Table of maximum zone-centre phonon frequency without LO shift, effective hole mass and density for crystals that contain indium

Below are 18 crystals that contain indium with their maximum zone-centre phonon frequency without LO shift, effective hole mass and density. The values come from PBEsol calculations run in VASP 6.6.1.

```
crystal,structure,"max. phonon at Γ, no LO shift (cm⁻¹)",hole mass (mₑ),density (g/cm³)
NaInCd2Se4,I-42m,208.2,0.286,4.82
LiInCl2,P4/mmm,219.3,0.781,3.76
GaInSe2,Pmn2_1,259.9,0.449,5.99
In4CdP4Se,R3m,322.7,0.117,4.96
Al2InP3,P3m1,436.5,0.298,3.29
Al3In2P5,Imm2,437.0,0.286,3.47
Y3InN4,I4/mmm,463.1,0.322,6.51
AlInS2,C2/c,493.4,0.502,3.68
Y2InN3,I4/mmm,561.0,0.367,6.71
YScIn2N4,Cm,574.3,0.560,6.87
YInN2,P-3m1,576.6,0.437,7.16
Y2Sc2InN5,C2/m,588.4,0.552,5.90
ScIn2N3,P3m1,614.7,0.425,5.82
ScAlIn2O6,R3,632.2,1.552,5.83
YGa2InN4,P-42m,640.9,1.661,5.99
NbInPb2O6,Amm2,733.1,0.692,8.32
AlInBN3,P2_1,890.2,0.945,5.43
In2Ge2O7,C2/m,972.9,1.203,5.64
```

- In2Ge2O7 has the highest maximum zone-centre phonon frequency without LO shift in the table, 972.9 cm⁻¹. The lowest maximum zone-centre phonon frequency without LO shift belongs to NaInCd2Se4, at 208.2 cm⁻¹.
- In most pairs of crystals, the one with the larger effective hole mass also has the higher maximum zone-centre phonon frequency without LO shift.
- Compare LiInCl2 with Y2InN3. With 0.781 mₑ against 0.367 mₑ, LiInCl2 has the larger effective hole mass. Its maximum zone-centre phonon frequency without LO shift, however, is lower, at 219.3 cm⁻¹ against 561.0 cm⁻¹.